Values of mean nearest-neighbour distance, formation energy and density were calculated for 14 crystals of four elements using PBE+D3(BJ) in VASP and are tabulated here. The mean atomic mass is computed from the formula and is not an output of the calculations.

| crystal | structure | mean atomic mass (u) | mean nearest-neighbour distance (Å) | formation energy (eV/atom) | density (g/cm³) |
|---|---|---|---|---|---|
| Hf3Te2SeS3 | P31m | 107.3 | 2.62 | -1.329 | 7.244 |
| NbReW2S8 | P3m1 | 75.3 | 2.42 | -0.858 | 7.117 |
| ZnCdSn2O4 | P4/mmm | 59.9 | 2.39 | -0.950 | 7.034 |
| BiSbSe2I2 | Pmn2_1 | 123.7 | 2.87 | -0.529 | 6.559 |
| In4Te4SeS | C2/m | 108.1 | 2.88 | -0.296 | 6.461 |
| V2Re2SeS7 | Pm | 64.8 | 2.37 | -0.709 | 6.448 |
| Nb2Mo2Se5S3 | P3m1 | 72.4 | 2.50 | -0.859 | 6.165 |
| Al2SiPbO6 | P-3m1 | 38.5 | 1.87 | -2.115 | 5.570 |
| ZrNbTeS3 | P3m1 | 68.0 | 2.57 | -1.104 | 5.335 |
| TiWMo2S8 | Pm | 56.7 | 2.41 | -0.914 | 5.309 |
| Zr3TiSe6S2 | Pm | 71.6 | 2.57 | -1.346 | 5.205 |
| NbSnSeS3 | Pm | 64.5 | 2.51 | -0.700 | 4.870 |
| LiPNF | R3m | 17.7 | 1.78 | -1.238 | 2.656 |
| LiBH8O7 | P-1 | 8.1 | 1.14 | -1.296 | 1.779 |

In general, a higher mean atomic mass goes with a larger mean nearest-neighbour distance in this table. Compare NbReW2S8 and ZrNbTeS3: the mean atomic mass is 75.3 u for NbReW2S8 and 68.0 u for ZrNbTeS3, so NbReW2S8 has the higher mean atomic mass. Its mean nearest-neighbour distance is nevertheless smaller, at 2.42 Å against 2.57 Å.